**Volume per atom and minimum optical phonon frequency of crystals of space group P-3m1 that contain nitrogen**

Using PET-OMAD-S in UPET, we calculated the volume per atom and minimum optical phonon frequency of 9 crystals of space group P-3m1 that contain nitrogen, and the results are listed below.

| crystal | volume per atom (Å³) | min. optical phonon at Γ (cm⁻¹) |
|---|---|---|
| Zr8Mo4CN3 | 15.6 | -73.88 |
| YScInN3 | 12.6 | 73.01 |
| HfMo2N3 | 10.4 | 119.18 |
| YGa5N6 | 10.2 | 67.29 |
| NbMo3N4 | 10.0 | 130.02 |
| WMo2N3 | 9.8 | 80.90 |
| HfTiVN3 | 9.7 | 89.76 |
| Ti2MoN3 | 9.5 | 130.87 |
| Ti2VC2N | 9.3 | 197.51 |

On the whole, minimum optical phonon frequency and volume per atom pull in opposite directions here: where the minimum optical phonon frequency is higher, the volume per atom is usually smaller. Counterexample: HfMo2N3, minimum optical phonon frequency 119.18 cm⁻¹, volume per atom 10.4 Å³, against WMo2N3, minimum optical phonon frequency 80.90 cm⁻¹, volume per atom 9.8 Å³. The minimum optical phonon frequency is higher for HfMo2N3, the volume per atom larger. The same happens with NbMo3N4 and HfTiVN3: NbMo3N4 has a higher minimum optical phonon frequency than HfTiVN3 (130.02 cm⁻¹ vs. 89.76 cm⁻¹) but a larger volume per atom (10.0 Å³ vs. 9.7 Å³). The 3 crystals that contain titanium have a mean volume per atom of 9.5 Å³. The rest average 11.4 Å³. A quick reading guide for the phonon table: frequencies listed as negative are imaginary, and any imaginary frequency shows that the structure is unstable in this form.